# Calculated formation energy, band gap and density of crystals that contain yttrium

Calculated values of formation energy, band gap and density for 13 crystals that contain yttrium are collected in the table. The calculations used PBE in Quantum ESPRESSO.

```
crystal    structure  formation energy (eV/atom)  band gap (eV)  density (g/cm³)
YAlO3           R-3c                      -3.275           5.07              5.2
Y4BrCl3O4       I4mm                      -3.066           4.89              4.0
Y2ScNbO7          Cm                      -3.317           4.20              4.0
LuYAl2O6       P-3m1                      -3.264           3.63              5.9
La2YAl3O9      P-3m1                      -3.230           3.24              6.0
LuYSc2O6          Pm                      -3.523           3.12              5.6
YScAl2N4          Pm                      -1.319           2.30              3.8
YSc2InN4        P2/m                      -1.270           0.82              5.7
Y2InN3        I4/mmm                      -1.040           0.82              6.5
YAuSn         P6_3mc                      -0.841           0.00              9.4
YTe          WC type                      -1.307           0.00              6.1
Y3ZrB8        P6/mmm                      -0.670           0.00              5.3
Cs2YTa2O8     P4/mmm                      -2.471           0.00              6.1
```

A mean band gap of 3.45 eV belongs to the 7 crystals that contain oxygen. For the remaining crystals it is 0.66 eV. Crystals with a larger band gap mostly have a lower formation energy, though not without exceptions. Against the trend, the formation energy of Y4BrCl3O4 (-3.066 eV/atom) is higher than that of LuYSc2O6 (-3.523 eV/atom), even though the band gap of Y4BrCl3O4 is larger, 4.89 eV against 3.12 eV.